## Crystals of four elements compared by effective hole mass and mean nearest-neighbour distance

Using PBE in the unnamed code, we computed the effective hole mass and mean nearest-neighbour distance of 10 crystals of four elements. The table summarizes what came out.

| crystal | hole mass (mₑ) | mean nearest-neighbour distance (Å) |
|---|---|---|
| K2SnPbCl6 (P4/mmm) | 0.151 | 3.030 |
| Mg2Zn4Se5S (P3m1) | 0.396 | 2.476 |
| BeCdSn2P4 (I-4) | 0.169 | 2.343 |
| GaB5Sb2As4 (Cm) | 0.241 | 2.152 |
| LaSc2BiO6 (P-3m1) | 1.655 | 2.143 |
| Ca2TaBiO6 (I4/m) | 0.489 | 2.126 |
| Lu2ScAlO6 (P-6m2) | 1.507 | 2.017 |
| SrHfAl2O6 (P4/mmm) | 0.842 | 1.993 |
| Al2GaInN4 (Cm) | 0.635 | 1.944 |
| HfTiSi2O8 (Immm) | 1.932 | 1.853 |

Of the crystals listed, HfTiSi2O8 has the largest effective hole mass (1.932 mₑ) and K2SnPbCl6 has the smallest effective hole mass (0.151 mₑ). In most rows, a larger effective hole mass is paired with a smaller mean nearest-neighbour distance. Treat this as a tendency, not a rule.

LaSc2BiO6 and Al2GaInN4 go against this tendency. The effective hole mass of LaSc2BiO6 (1.655 mₑ) is larger than that of Al2GaInN4 (0.635 mₑ), yet its mean nearest-neighbour distance (2.143 Å) is larger than the mean nearest-neighbour distance of Al2GaInN4 (1.944 Å). The mean effective hole mass is 1.285 mₑ among the 5 crystals that contain oxygen and 0.318 mₑ among those that do not.